## Table of formation energy and density of states near the Fermi level for crystals that contain zirconium

What follows is a table of formation energy and density of states near the Fermi level for 12 crystals that contain zirconium, computed with PBEsol in Quantum ESPRESSO. I should add that the mean atomic mass was not calculated in the runs. You get it from the formula alone.

| crystal | structure | formation energy (eV/atom) | mean atomic mass (u) | DOS within 0.2 eV of the Fermi level (states/eV per atom) |
|---|---|---|---|---|
| ZrTiN | Cmmm | -1.4221 | 51.0 | 0.54 |
| ZrNbCN | P4/mmm | -1.2488 | 52.5 | 0.36 |
| Zr2MoN3 | Immm | -1.4282 | 53.4 | 0.42 |
| ZrHfPd2Si4 | Pm | -0.5672 | 74.4 | 0.37 |
| ZrCuPb2 | P4/nmm | -0.0752 | 142.3 | 0.50 |
| ZrHfN2 | P4/mmm | -1.9601 | 74.4 | 0.31 |
| ZrHf3C2N2 | Pm | -1.5339 | 84.8 | 0.25 |
| ZrTiMo2N4 | Pmm2 | -1.1378 | 48.4 | 0.52 |
| Zr2HfNbN4 | Cmmm | -1.7818 | 63.7 | 0.36 |
| ZrTi2CN2 | P3m1 | -1.5811 | 37.8 | 0.37 |
| Zr2Nb3N5 | I4/mmm | -1.5003 | 53.1 | 0.41 |
| Zr2HfNb2N5 | Cm | -1.6768 | 61.7 | 0.32 |

As a rough guide, the crystals whose formation energy is higher are mostly also the ones whose density of states near the Fermi level is higher. An example that does not fit is ZrNbCN, whose formation energy of -1.2488 eV/atom is higher than the -1.5003 eV/atom of Zr2Nb3N5, while its density of states near the Fermi level, at 0.36 states/eV per atom, is lower than the 0.41 states/eV per atom of Zr2Nb3N5.

A further case is ZrHfPd2Si4 compared with ZrTiN. Its formation energy is higher, -0.5672 eV/atom rather than -1.4221 eV/atom, while its density of states near the Fermi level is lower, 0.37 states/eV per atom rather than 0.54 states/eV per atom. ZrTiN has the highest density of states near the Fermi level in the table, at 0.54 states/eV per atom. The lowest density of states near the Fermi level belongs to ZrHf3C2N2, at 0.25 states/eV per atom.